### Calculated band gap, electron affinity and surface energy of films that contain tin

We calculated the band gap, electron affinity and surface energy of 9 films that contain tin with PBE, using VASP, and collect the results in the table below.

<table>
<tr><th>crystal</th><th>crystal structure</th><th>film</th><th>band gap (eV)</th><th>electron affinity (eV)</th><th>surface energy (J/m²)</th></tr>
<tr><td>SnO2(001)</td><td>Pbcn</td><td>5.3 Å</td><td>0.81</td><td>6.52</td><td>1.22</td></tr>
<tr><td>SnPbO2(110)</td><td>Imma</td><td>7.9 Å</td><td>1.42</td><td>3.16</td><td>0.35</td></tr>
<tr><td>GeSnO4(100)</td><td>Pmn2_1</td><td>7.7 Å</td><td>0.39</td><td>6.24</td><td>1.63</td></tr>
<tr><td>Mg2Sn(111)</td><td>antifluorite</td><td>7.9 Å</td><td>0.44</td><td>3.11</td><td>0.44</td></tr>
<tr><td>Zr2NiPtSn2(11-20)</td><td>R3m</td><td>4.4 Å</td><td>0.25</td><td>3.88</td><td>1.57</td></tr>
<tr><td>RbTlSnF6(11-20)</td><td>P3m1</td><td>6.2 Å</td><td>4.82</td><td>1.99</td><td>0.17</td></tr>
<tr><td>CdSn2O3(100)</td><td>C2/m</td><td>13.7 Å</td><td>1.25</td><td>2.95</td><td>0.48</td></tr>
<tr><td>HfSnO4(100)</td><td>P-42_1m</td><td>7.3 Å</td><td>2.26</td><td>5.49</td><td>1.18</td></tr>
<tr><td>GeSn4C3(11-20)</td><td>R3m</td><td>7.5 Å</td><td>0.39</td><td>4.13</td><td>0.89</td></tr>
</table>

Of all entries, the band gap is largest for RbTlSnF6(11-20), at 4.82 eV, and smallest for Zr2NiPtSn2(11-20), at 0.25 eV. The band gap and the surface energy are inversely correlated: where the band gap is larger, the surface energy is usually lower. Comparing HfSnO4(100) and Mg2Sn(111) shows a deviation from this behaviour, since HfSnO4(100) combines a larger band gap (2.26 eV against 0.44 eV) with a surface energy that is higher (1.18 J/m² against 0.44 J/m²). A further exception concerns SnO2(001) and GeSn4C3(11-20): SnO2(001) has the larger band gap (0.81 eV against 0.39 eV), yet its surface energy of 1.22 J/m² is higher than the 0.89 J/m² found for GeSn4C3(11-20).